## Crystals of space group C2/c: lattice parameter b, lattice parameter c, density and mean nearest-neighbour distance

All values in the following table come from RPBE calculations in SIESTA 5.4.2 and give the lattice parameter b, lattice parameter c, density and mean nearest-neighbour distance of 6 crystals of space group C2/c.

| crystal | b (Å) | c (Å) | density (g/cm³) | mean nearest-neighbour distance (Å) |
|---|---|---|---|---|
| SiSn | 8.6685 | 7.372 | 4.3 | 2.5313 |
| SiGe | 8.0290 | 6.949 | 3.7 | 2.4238 |
| HfTi2N3 | 9.3400 | 5.387 | 8.2 | 2.1690 |
| SiC | 6.4904 | 5.316 | 3.0 | 1.7983 |
| Mg3ZnO4 | 6.1284 | 5.311 | 4.1 | 2.1568 |
| ZnP2O6 | 9.3342 | 4.995 | 3.3 | 1.6032 |

Sorting the table by lattice parameter c shows the mean nearest-neighbour distance mostly rising with it, so crystals with a larger lattice parameter c usually have a larger mean nearest-neighbour distance. One exception to this is SiC, which has a larger lattice parameter c than Mg3ZnO4 (5.316 Å against 5.311 Å), yet its mean nearest-neighbour distance of 1.7983 Å is smaller than the 2.1568 Å of Mg3ZnO4.